**Calculated density and net spin moment per atom of crystals of two elements**

Calculations with PBE in VASP were performed for 11 crystals of two elements, and the resulting density and net spin moment per atom are collected in the table below.

| crystal | structure | density (g/cm³) | net moment per atom (μB) |
|---|---|---|---|
| Fe3Pd2 | R-3m | 9.257 | 1.82 |
| Co3Pd | Cu3Au type | 9.710 | 1.37 |
| Co3Au | Cu3Au type | 12.229 | 1.31 |
| Co2Pd | P-3m1 | 9.868 | 1.26 |
| HoB2 | P6/mmm | 8.690 | 1.25 |
| CoAg | Cmmm | 9.399 | 0.86 |
| CrO2 | P4_2/mnm | 4.822 | 0.67 |
| Ni2H | R-3m | 8.260 | 0.14 |
| CoO | Cmc2_1 | 5.474 | 0.00 |
| MnAs | Pnma | 7.040 | 0.00 |
| FeSb | P6/mmm | 8.051 | 0.00 |

A larger net spin moment per atom tends to go with a higher density in this table. Fe3Pd2 and Co2Pd run against this tendency. Although Fe3Pd2 has the larger net spin moment per atom (1.82 μB, compared with 1.26 μB for Co2Pd), its density of 9.257 g/cm³ is lower than the 9.868 g/cm³ of Co2Pd.